Density of states near the Fermi level and work function of films with (11-20) faces

Calculated data: density of states near the Fermi level and work function of 7 films with (11-20) faces. Method: vdW-DF. Program: SIESTA. Relaxation of the structures was done earlier, with PBE.

| crystal | crystal structure | film | DOS within 0.2 eV of the Fermi level (states/eV per atom) | work function (eV) |
|---|---|---|---|---|
| ZrHfCN(11-20) | R3m | 4.9 Å | 0.4 | 3.05 |
| Co2NiSiGe(11-20) | P-6m2 | 5.7 Å | 1.2 | 4.72 |
| Al2CuAg(11-20) | R3m | 4.3 Å | 0.4 | 4.03 |
| Ti2CN(11-20) | R-3m | 6.1 Å | 0.6 | 3.43 |
| MoSiC2(11-20) | P3m1 | 9.4 Å | 0.4 | 4.54 |
| ZrAl(11-20) | WC type | 9.2 Å | 0.8 | 2.76 |
| NbN(11-20) | WC type | 8.9 Å | 0.6 | 3.75 |

No clear trend connects density of states near the Fermi level with work function for these crystals. Work function ranges from 2.76 eV for ZrAl(11-20) to 4.72 eV for Co2NiSiGe(11-20).